### Formation energy and bulk modulus in crystals of two elements from calculations

This table lists the formation energy and bulk modulus of 8 crystals of two elements. The values were calculated with SevenNet-0 in SevenNet 0.13.0.

| crystal | structure | formation energy (eV/atom) | bulk modulus (GPa) |
|---|---|---|---|
| TaC | NiAs type | -0.321 | 269 |
| Ta8C5 | R-3m | -0.644 | 277 |
| Co4Ni | Immm | 0.005 | 146 |
| Cu3Ir | R-3m | 0.092 | 169 |
| TaAg4 | I4/m | 0.318 | 111 |
| FeNi2 | Cmcm | -0.054 | 151 |
| Cu7Ir | P-6m2 | 0.242 | 126 |
| FeCo9 | P-6m2 | 0.038 | 111 |

The columns for formation energy and bulk modulus show a trend. The bulk modulus mostly decreases as the formation energy increases. The trend does not hold for Cu3Ir and Co4Ni. Cu3Ir has a formation energy of 0.092 eV/atom, while Co4Ni has 0.005 eV/atom. However, Cu3Ir has a bulk modulus of 169 GPa, which is higher than the 146 GPa of Co4Ni. I split the table into two groups. The 3 crystals that contain tantalum have a mean formation energy of -0.216 eV/atom. For the rest, the mean is 0.065 eV/atom. Of all crystals in the table, TaAg4 has the highest formation energy, at 0.318 eV/atom. Ta8C5 has the lowest formation energy, at -0.644 eV/atom.